**The outward shift of the neighbours, defect formation energy and maximum shift of a host atom of point defects in crystals that contain tin from calculation**

Collected below are the outward shift of the neighbours, defect formation energy and maximum shift of a host atom of 9 point defects in crystals that contain tin, obtained from PET-OMat-S calculations carried out with UPET 0.3.1.

| crystal | crystal structure | defect | mean outward shift of neighbours (Å) | defect formation energy (eV) | max. shift of a host atom (Å) |
|---|---|---|---|---|---|
| SiGe4Sn3 | P-43m | Si-on-Sn antisite, cell of 32 atoms | −0.2 | 0.135 | 0.19 |
| Si2Ge5Sn | P3m1 | Sn-on-Ge antisite (next to 4 Si), cell of 32 atoms | 0.1 | 0.284 | 0.14 |
| ZrSnSe4 | Imma | Se vacancy (next to 2 Sn and 1 Zr), cell of 23 atoms | 0.3 | 0.714 | 0.46 |
| Hg4GeSnSe8 | C2 | Hg vacancy (site 3 of 3), cell of 27 atoms | −0.3 | 1.335 | 1.22 |
| Zn2GeSnN4 | Pc | N vacancy (site 1 of 4), cell of 31 atoms | 0.0 | 1.551 | 0.22 |
| Si3Ge4Sn | P-43m | Ge vacancy, cell of 31 atoms | −0.5 | 1.928 | 1.65 |
| Si14GeSn | P-42m | Si vacancy (site 5 of 5), cell of 31 atoms | −0.1 | 3.567 | 0.10 |
| TiFe2Sn | Heusler | Sn vacancy, cell of 31 atoms | −0.4 | 5.122 | 0.43 |
| Si3GeSn2N8 | Pm | Si vacancy (site 2 of 3), cell of 27 atoms | 0.3 | 9.126 | 0.43 |

The defect formation energy gives little indication of the maximum shift of a host atom here. Of the crystals listed, the Si vacancy in Si3GeSn2N8 has the highest defect formation energy, at 9.126 eV, and the Si-on-Sn antisite in SiGe4Sn3 the lowest, at 0.135 eV. The defects are neutral, and their energies refer to atoms exchanged with the pure elements.